Overview of the calculated density and volume per atom of crystals of space group P-6

The density and volume per atom reported here for 18 crystals of space group P-6 are calculated values. They were obtained with GPAW, using r2SCAN. The mean atomic mass depends only on the chemical formula and is therefore not a result of the calculations.

| crystal | density (g/cm³) | mean atomic mass (u) | volume per atom (Å³) |
|---|---|---|---|
| Zr6FeTeS | 7.2 | 84.76 | 19.679 |
| TlPd6BBi | 12.1 | 118.08 | 16.223 |
| AlPd6BBi | 10.8 | 98.37 | 15.098 |
| TiPt6Si2 | 15.6 | 141.61 | 15.043 |
| Zr2NbN3 | 7.1 | 52.90 | 12.443 |
| TaNbC2 | 10.1 | 74.47 | 12.199 |
| ZrWN2 | 10.8 | 75.77 | 11.681 |
| HfWN2 | 14.1 | 97.59 | 11.524 |
| Ta2NbN3 | 12.1 | 82.80 | 11.391 |
| Ta2Nb2RuMoN6 | 10.2 | 69.06 | 11.274 |
| TaRuC2 | 11.3 | 76.51 | 11.226 |
| Ta5VN6 | 13.0 | 86.64 | 11.053 |
| NbMo2N3 | 8.2 | 54.47 | 10.985 |
| Ta2Nb2VMoN6 | 9.8 | 64.89 | 10.957 |
| NbVC2 | 6.4 | 41.97 | 10.924 |
| TaVC2 | 9.9 | 63.98 | 10.765 |
| TiMoN2 | 6.8 | 42.96 | 10.502 |
| NbV2N3 | 6.5 | 39.47 | 10.088 |

The volume per atom is largest for Zr6FeTeS (19.679 Å³) and smallest for NbV2N3 (10.088 Å³). Where the mean atomic mass is higher, the volume per atom is mostly larger too. Counter to this tendency, the volume per atom of Ta5VN6 (11.053 Å³) is smaller than that of Zr2NbN3 (12.443 Å³), even though the mean atomic mass of Ta5VN6 is higher (86.64 u vs 52.90 u). Among the crystals in the table, 10 contain nitrogen. Their mean volume per atom is 11.190 Å³, while that of the others is 13.895 Å³.